### Sheets that contain sulfur: effective hole mass and band gap

The following table gives effective hole mass and band gap for 6 sheets that contain sulfur. The values were obtained from r2SCAN+rVV10 calculations performed with VASP. The crystal structures had been relaxed beforehand with PBE+D3(BJ).

<table>
<tr><th>crystal</th><th>form</th><th>hole mass (mₑ)</th><th>band gap (eV)</th></tr>
<tr><td>GaInS2</td><td>single layer</td><td>3.4</td><td>2.4</td></tr>
<tr><td>Ga2InSe2S</td><td>2 layers</td><td>4.1</td><td>1.9</td></tr>
<tr><td>WS2</td><td>4 layers</td><td>0.6</td><td>1.1</td></tr>
<tr><td>Sn2Se3S</td><td>2 layers</td><td>0.4</td><td>1.0</td></tr>
<tr><td>Mo2Se3S</td><td>3 layers</td><td>0.9</td><td>0.9</td></tr>
<tr><td>PtSnSe3S</td><td>2 layers</td><td>0.4</td><td>0.9</td></tr>
</table>

As a rule, though not without exception, the crystals with a larger band gap also show a larger effective hole mass. The tendency does not hold for Sn2Se3S compared with Mo2Se3S. Although the band gap of Sn2Se3S is larger, 1.0 eV as opposed to 0.9 eV, its effective hole mass of 0.4 mₑ is smaller than the 0.9 mₑ of Mo2Se3S.